# Data: density of states near the Fermi level, work function and mean nearest-neighbour distance of films with (100) faces

For each of 18 films with (100) faces, the table gives density of states near the Fermi level, work function and mean nearest-neighbour distance. These are r2SCAN results obtained with the unnamed code.

| crystal | crystal structure | film | DOS within 0.2 eV of the Fermi level (states/eV per atom) | work function (eV) | mean nearest-neighbour distance (Å) |
|---|---|---|---|---|---|
| AlCu(100) | C2/m | 15.9 Å | 0.207 | 4.01 | 2.4416 |
| Ag8Au(100) | I4/mmm | 17.2 Å | 0.318 | 4.15 | 2.8564 |
| HfTi3B2C2(100) | – | 9 Å, Hf at the surface | 0.361 | 3.23 | 2.0188 |
| Al4Cu3Ir2(100) | – | 9 Å, Ir at the surface | 0.466 | 4.96 | 2.3712 |
| ZrTi2TaSi4(100) | – | 10 Å, Ta at the surface | 0.469 | 4.06 | 2.5485 |
| In(100) | I4/mmm | 10.1 Å | 0.469 | 3.88 | 3.2077 |
| Al7Ni2Cu9(100) | – | 9 Å, Ni at the surface | 0.485 | 4.53 | 2.4448 |
| Cu3SbTe4(100) | I-42m | 6.0 Å | 0.501 | 5.13 | 2.5945 |
| SrCu2O3(100) | Cmmm | 5.9 Å | 0.585 | 3.97 | 2.0028 |
| W2MoSi4Ge2(100) | Fmm2 | 6.9 Å | 0.632 | 4.33 | 2.5411 |
| ScZnPd(100) | Cmcm | 8.5 Å | 0.671 | 3.99 | 2.6468 |
| TiSi2(100) | Cmcm | 5.3 Å | 0.710 | 4.34 | 2.4987 |
| Ti2NiPtSi2(100) | Pmn2_1 | 7.4 Å | 0.729 | 4.57 | 2.3902 |
| Nb7Ru(100) | I4/mmm | 9.1 Å | 0.942 | 4.45 | 2.7118 |
| TaW(100) | Cmmm | 8.0 Å | 0.984 | 3.96 | 2.6735 |
| Rh2Ru5(100) | C2/m | 13.2 Å | 1.159 | 4.70 | 2.5951 |
| Ni4Mo(100) | I4/m | 5.7 Å | 1.267 | 4.86 | 2.3971 |
| Ti2N(100) | rutile | 5.0 Å | 1.414 | 3.43 | 2.0137 |

Sorting by work function gives no clear pattern in density of states near the Fermi level. Crystals that contain aluminium (3 of them) average 0.386 states/eV per atom in density of states near the Fermi level. The remaining crystals average 0.747 states/eV per atom. Of the crystals listed, Ti2N(100) has the highest density of states near the Fermi level and AlCu(100) the lowest. AlCu(100) and TaW(100) have nearly the same work function (4.01 eV and 3.96 eV) but clearly different densities of states near the Fermi level (0.207 states/eV per atom and 0.984 states/eV per atom).